Volume per atom and density of states near the Fermi level across a set of crystals of space group P3m1

The table lists the volume per atom and density of states near the Fermi level of 15 crystals of space group P3m1, all calculated with r2SCAN+rVV10 in VASP.

| crystal | volume per atom (Å³) | DOS within 0.2 eV of the Fermi level (states/eV per atom) |
|---|---|---|
| Nb2Te2SeS | 23.947 | 1.1 |
| Re2TeSe3 | 21.962 | 1.0 |
| TaNbTe3S | 25.470 | 1.0 |
| TaNbTeSe3 | 23.695 | 0.9 |
| ReSnTe3S | 24.992 | 0.6 |
| TaMoTeSe3 | 22.727 | 0.4 |
| TaMoTeS3 | 20.473 | 0.4 |
| PdTeSe | 22.038 | 0.4 |
| TiPt2Te3Se3 | 24.209 | 0.4 |
| Ta2V3CN4 | 9.624 | 0.3 |
| Ge5SnC2 | 19.711 | 0.3 |
| GaGe2BiSe5 | 24.294 | 0.3 |
| PtTeSe | 22.703 | 0.3 |
| HfWSe2S2 | 21.686 | 0.3 |
| GeTe | 30.688 | 0.1 |

Across this set, the density of states near the Fermi level does not follow the volume per atom in any clear way. Consider Re2TeSe3 and HfWSe2S2: the volumes per atom are nearly equal, 21.962 Å³ and 21.686 Å³, but the densities of states near the Fermi level are 1.0 states/eV per atom and 0.3 states/eV per atom.